**Results for crystals that contain vanadium: maximum atomic spin moment and density of states near the Fermi level**

This section reports maximum atomic spin moment and density of states near the Fermi level of 17 crystals that contain vanadium, computed with r2SCAN in VASP. All calculations used geometries relaxed beforehand with PBEsol. Mean atomic masses follow from the formula of each crystal and are not results of the calculations.

```
crystal            max. spin moment of an atom (μB)  DOS within 0.2 eV of the Fermi level (states/eV per atom)  mean atomic mass (u)
HfV (WC type)                                  1.51                                                      1.174                   115
V6NiSi (Pm-3)                                  0.35                                                      1.095                    49
VPb3 (Pm-3n)                                   2.84                                                      0.613                   168
V2SnPbH2 (Pmm2)                                1.80                                                      0.525                    72
VAlO3 (R32)                                    1.87                                                      0.518                    25
VGe3 (Pm-3n)                                   1.81                                                      0.464                    67
HfVSe4 (Cmmm)                                  1.64                                                      0.428                    91
V2Ga3As3 (R32)                                 1.73                                                      0.405                    67
VFeRu2 (Heusler)                               3.30                                                      0.372                    77
ZrHfVSe6 (P3m1)                                1.98                                                      0.314                    88
Hf2VO6 (P-3m1)                                 1.12                                                      0.301                    56
V3S4 (C2/m)                                    1.84                                                      0.284                    40
VAlN2 (P-4m2)                                  1.78                                                      0.270                    26
HfVCu2O4 (P4/mmm)                              2.39                                                      0.250                    53
VS2 (Pnnm)                                     1.39                                                      0.237                    38
ZrVN2 (Imm2)                                   0.69                                                      0.216                    43
V2SeO2 (I4/mmm)                                1.95                                                      0.107                    43
```

In this table the maximum atomic spin moment is largest for VFeRu2 and smallest for V6NiSi, with values of 3.30 μB and 0.35 μB. Within this set, the maximum atomic spin moment does not follow the mean atomic mass in any evident way.